For 9 crystals that contain lead, we calculated the mean nearest-neighbour distance and band gap with rVV10 in the unnamed code, and the results are listed in the table. The mean atomic mass in the table is not a calculated result. It follows directly from the chemical formula.

| crystal | structure | mean nearest-neighbour distance (Å) | mean atomic mass (u) | band gap (eV) |
|---|---|---|---|---|
| Ge2Pb3 | R-3m | 3.2269 | 153 | 0.0 |
| Sn2Pb2Te3Se3 | Cm | 2.9394 | 127 | 0.0 |
| SnPbTeSe2 | R3m | 2.9145 | 122 | 0.0 |
| SnPbCl4 | P4/nmm | 2.8078 | 78 | 1.8 |
| ZnPbSe2 | P6_3mc | 2.6129 | 108 | 0.6 |
| SrPb3O4 | I4mm | 2.3757 | 97 | 1.6 |
| GeSnPb3C3 | P3m1 | 2.3559 | 106 | 0.0 |
| PbZrO3 | P4mm | 2.1655 | 69 | 2.2 |
| PbSeO3 | P2_1/m | 1.9047 | 67 | 2.7 |

Here mean atomic mass and band gap tend to go in opposite directions: where the mean atomic mass is higher, the band gap is mostly smaller. ZnPbSe2 and GeSnPb3C3 run against this: ZnPbSe2 has the higher mean atomic mass (108 u against 106 u), yet its band gap is larger (0.6 eV against 0.0 eV). It helps to group the crystals. Those that contain oxygen, 3 in all, have a mean band gap of 2.2 eV, while the others come to 0.4 eV.